For 6 films with (10-10) faces, the density of states near the Fermi level and maximum atomic spin moment below were computed with LDA using GPAW 26.7.0. The geometries come from an earlier relaxation with PBE.

```
crystal,crystal structure,film,DOS within 0.2 eV of the Fermi level (states/eV per atom),max. spin moment of an atom (μB)
VP(10-10),NiAs type,10.9 Å,0.94,0.0
TiNb3C2(10-10),–,"11 Å, Ti at the surface",0.83,0.3
Fe3Si2Ge(10-10),–,"7 Å, Ge at the surface",1.09,1.0
Fe3Si2Pb(10-10),–,"7 Å, Pb at the surface",1.16,1.6
FeGe(10-10),P6/mmm,7.2 Å,1.04,1.9
FeSe(10-10),wurtzite,13.5 Å,1.22,2.7
```

Of all entries, FeSe(10-10) has the largest maximum atomic spin moment, at 2.7 μB, while VP(10-10) has the smallest, at 0.0 μB. The density of states near the Fermi level mostly rises with the maximum atomic spin moment: a larger maximum atomic spin moment tends to come with a higher density of states near the Fermi level. Compare TiNb3C2(10-10) and VP(10-10): the maximum atomic spin moment is 0.3 μB against 0.0 μB, so larger for TiNb3C2(10-10), but the density of states near the Fermi level of TiNb3C2(10-10), 0.83 states/eV per atom, is lower than the 0.94 states/eV per atom of VP(10-10).